### Calculated elastic constant C11 and transverse speed of sound for crystals that contain lutetium

Each row gives one of 8 crystals that contain lutetium, with the elastic constant C11 and transverse speed of sound calculated with SevenNet-l3i5+D3(BJ) in SevenNet 0.13.0.

| crystal | structure | C11 (GPa) | transverse speed of sound (km/s) |
|---|---|---|---|
| LuScAl2O6 | P-3m1 | 293 | 4.067 |
| LuNbSi2O8 | I-4m2 | 402 | 4.020 |
| LaLuAl2O6 | P4/mmm | 327 | 3.936 |
| LuScO3 | R3m | 262 | 2.989 |
| LuScO3 | R-3c | 253 | 2.448 |
| LuAlGa2S6 | R3 | 139 | 2.429 |
| LuYO3 | P3m1 | 259 | 2.326 |
| LuScNi2Sb2 | R3m | 174 | 2.215 |

The highest elastic constant C11 is found for LuNbSi2O8 and the lowest for LuAlGa2S6, with 402 GPa and 139 GPa. A higher elastic constant C11 mostly goes with a higher transverse speed of sound. Compared with LuScAl2O6, LuNbSi2O8 has the higher elastic constant C11 (402 GPa against 293 GPa) and still the lower transverse speed of sound (4.020 km/s against 4.067 km/s).